Crystals that contain antimony: calculated maximum zone-centre phonon frequency without LO shift and bulk modulus

For 14 crystals that contain antimony, the following table gives the maximum zone-centre phonon frequency without LO shift and bulk modulus. These values come from calculations with PBE+D3(BJ), carried out in SIESTA. A calculation of this sort does not establish that a crystal can be made, and some of the crystals considered here exist only on paper.

| crystal | structure | max. phonon at Γ, no LO shift (cm⁻¹) | bulk modulus (GPa) |
|---|---|---|---|
| Ba2LaSbO6 | C2/m | 680.5 | 116.7 |
| AlGa3In2Sb6 | P3m1 | 321.8 | 46.9 |
| InBSbP | R3m | 689.8 | 75.0 |
| GaIn4Sb3P2 | R3m | 330.9 | 51.5 |
| In2SbP | P-4m2 | 281.9 | 51.2 |
| BiSbI6 | R3 | 155.6 | 14.4 |
| Al2SbAs | P3m1 | 364.2 | 61.6 |
| BiSbSe3 | R3m | 199.3 | 46.1 |
| Ga2InSbAs2 | P3m1 | 246.8 | 52.7 |
| Sr2InSbO6 | P4/mmm | 711.5 | 125.1 |
| CsHgSb | P6_3/mmc | 146.0 | 24.9 |
| In4SbAsP2 | P-42m | 293.3 | 53.6 |
| AlGa2In2Sb5 | Imm2 | 310.8 | 45.8 |
| Na6BiSb | P-6m2 | 211.7 | 20.9 |

A general trend links the two properties, in that a higher maximum zone-centre phonon frequency without LO shift usually comes with a higher bulk modulus. A counterexample is provided by AlGa3In2Sb6, whose maximum zone-centre phonon frequency without LO shift of 321.8 cm⁻¹ is higher than the 246.8 cm⁻¹ of Ga2InSbAs2, while its bulk modulus (46.9 GPa) is nevertheless lower than the 52.7 GPa of Ga2InSbAs2. Likewise, GaIn4Sb3P2 has a higher maximum zone-centre phonon frequency without LO shift than In4SbAsP2, at 330.9 cm⁻¹ compared with 293.3 cm⁻¹, and yet the bulk modulus of GaIn4Sb3P2 (51.5 GPa) is lower than that of In4SbAsP2 (53.6 GPa). A mean maximum zone-centre phonon frequency without LO shift of 188.9 cm⁻¹ is found for the 3 crystals that contain bismuth, against 398.0 cm⁻¹ for all the rest.